### Computed maximum shift of a host atom and gap between filled and empty levels for point defects in crystals that contain magnesium

We calculated the maximum shift of a host atom and gap between filled and empty levels of 11 point defects in crystals that contain magnesium with PBEsol, running the calculations in VASP 6.6.1. The table gathers the results.

| crystal | crystal structure | defect | max. shift of a host atom (Å) | gap between filled and empty levels (eV) |
|---|---|---|---|---|
| Mg4TeSe2S | Cm | S vacancy, cell of 31 atoms | 0.34 | 1.8 |
| Mg4ZnO5 | I4/m | O vacancy (next to 4 Mg and 2 Zn), cell of 39 atoms | 0.22 | 2.2 |
| MgAl2O4 | Imma | Mg vacancy, cell of 27 atoms | 0.09 | 0.0 |
| Mg3Sb2 | C2/m | Sb interstitial, −2% biaxial strain in the (10-10) plane, cell of 31 atoms | 0.17 | 0.0 |
| Mg2Zn3O5 | Cm | Zn vacancy (site 2 of 3), cell of 29 atoms | 0.23 | 0.0 |
| CaMg4O5 | R-3m | Ca-on-Mg antisite (site 2 of 2), cell of 40 atoms | 0.10 | 4.2 |
| Mg4SiGeO8 | P3m1 | Si-on-Mg antisite (site 1 of 2), cell of 28 atoms | 0.31 | 1.0 |
| MgZn4SeS4 | R3m | Se-on-S antisite (site 3 of 4), cell of 30 atoms | 0.09 | 1.6 |
| Mg2SiGeO6 | R3 | Mg-on-Ge antisite, cell of 40 atoms | 0.17 | 0.0 |
| MgGeN2 | P3m1 | Ge-on-Mg antisite, cell of 36 atoms | 0.17 | 0.0 |
| MgMnO3 | R-3 | Mn interstitial, cell of 41 atoms | 0.19 | 0.0 |

For maximum shift of a host atom and gap between filled and empty levels, this table shows no clear relation.